## On the elastic constant C44, shear modulus and density of states near the Fermi level of crystals of two elements

The following table lists 8 crystals of two elements together with their elastic constant C44, shear modulus and density of states near the Fermi level, values that were obtained from PBE calculations carried out in SIESTA.

| crystal | structure | C44 (GPa) | shear modulus (GPa) | DOS within 0.2 eV of the Fermi level (states/eV per atom) |
|---|---|---|---|---|
| PdPt4 | R-3m | 42.49 | 52.94 | 1.896 |
| AlRu | CsCl type | 128.60 | 110.11 | 0.831 |
| SrCd | CsCl type | 21.90 | 16.89 | 0.694 |
| VC | rock salt | 191.89 | 213.14 | 0.569 |
| CuO | P4_2/mmc | 2.82 | 16.35 | 0.543 |
| LuAu | CsCl type | 47.62 | 43.81 | 0.487 |
| Al3Co | P4/mmm | 12.06 | 33.90 | 0.458 |
| AlNi | CsCl type | 124.52 | 76.75 | 0.428 |

Of all the crystals listed, VC shows the highest elastic constant C44 (191.89 GPa), while the lowest elastic constant C44 belongs to CuO (2.82 GPa). The shear modulus and the elastic constant C44 broadly move together in this set, so that crystals with a higher shear modulus mostly show a higher elastic constant C44 as well. An exception can be seen in PdPt4 compared with LuAu, since PdPt4 has a higher shear modulus (52.94 GPa as opposed to 43.81 GPa) but a lower elastic constant C44 (42.49 GPa as opposed to 47.62 GPa).